Calculated minimum direct gap and ionisation energy for films with (100) faces

In this experiment 9 films with (100) faces were calculated with HSE03 in VASP, and their minimum direct gap and ionisation energy are set out below. Structural relaxation preceded these calculations and was done with r2SCAN.

| crystal | crystal structure | film | minimum direct gap (eV) | ionisation energy (eV) |
|---|---|---|---|---|
| ZrHfTi2O8(100) | Imm2 | 10.1 Å | 2.997 | 7.93 |
| Zn2AgBO4(100) | I-42m | 4.7 Å | 2.286 | 7.02 |
| Al2Ga3As5(100) | I-4m2 | 4.0 Å | 2.331 | 5.75 |
| Cd5Te4Se(100) | I-4m2 | 6.8 Å | 1.901 | 5.66 |
| GaIn2SbAs2(100) | Imm2 | 4.3 Å | 2.030 | 5.33 |
| In5Sb3P2(100) | Imm2 | 8.9 Å | 1.435 | 5.11 |
| Ga3Sb2As(100) | I-4m2 | 4.2 Å | 1.279 | 5.11 |
| Sn4PbSe5(100) | I4/mmm | 8.5 Å | 1.161 | 4.71 |
| Sc3InN4(100) | I4/mmm | 6.8 Å | 2.068 | 4.37 |

The ionisation energy and the minimum direct gap broadly go together: crystals whose ionisation energy is higher mostly have a larger minimum direct gap. The tendency fails for In5Sb3P2(100) relative to Sc3InN4(100): the ionisation energy is higher for In5Sb3P2(100) (5.11 eV, as against 4.37 eV), whereas the minimum direct gap is smaller (1.435 eV, as against 2.068 eV). ZrHfTi2O8(100) shows the highest ionisation energy in the table (7.93 eV), Sc3InN4(100) the lowest (4.37 eV).